For 7 films that contain cadmium, the mean nearest-neighbour distance, surface energy, band gap and work function were calculated with PBEsol. The calculations were performed with SIESTA, and the results are collected in the table.

| crystal | crystal structure | film | mean nearest-neighbour distance (Å) | surface energy (J/m²) | band gap (eV) | work function (eV) |
|---|---|---|---|---|---|---|
| MgCd2O3(10-10) | P-3m1 | 11.2 Å | 2.153 | 2.2 | 0.00 | 4.975 |
| Cd2TeSe(100) | P4/nmm | 6.2 Å | 2.778 | 0.6 | 0.00 | 4.826 |
| CdO(110) | rock salt | 5.1 Å | 2.300 | 1.7 | 0.00 | 4.573 |
| InCd3(010) | Immm | 8.3 Å | 2.947 | 0.5 | 0.00 | 3.854 |
| LiCd(111) | Fd-3m | 7.6 Å | 2.793 | 1.4 | 0.00 | 3.606 |
| SrCdSi3(100) | I4mm | 9.3 Å | 2.628 | 0.7 | 0.00 | 3.405 |
| La2CdRh2(100) | P4/mbm | 7.6 Å | 2.702 | 1.3 | 0.00 | 1.924 |

In general, a higher surface energy is accompanied by a smaller mean nearest-neighbour distance. One deviation from the trend is found when LiCd(111) is compared with SrCdSi3(100): with a higher surface energy (1.4 J/m² against 0.7 J/m²), LiCd(111) nevertheless has a mean nearest-neighbour distance that is larger (2.793 Å against 2.628 Å). The largest mean nearest-neighbour distance in the table is found for InCd3(010), at 2.947 Å, and the smallest for MgCd2O3(10-10), at 2.153 Å.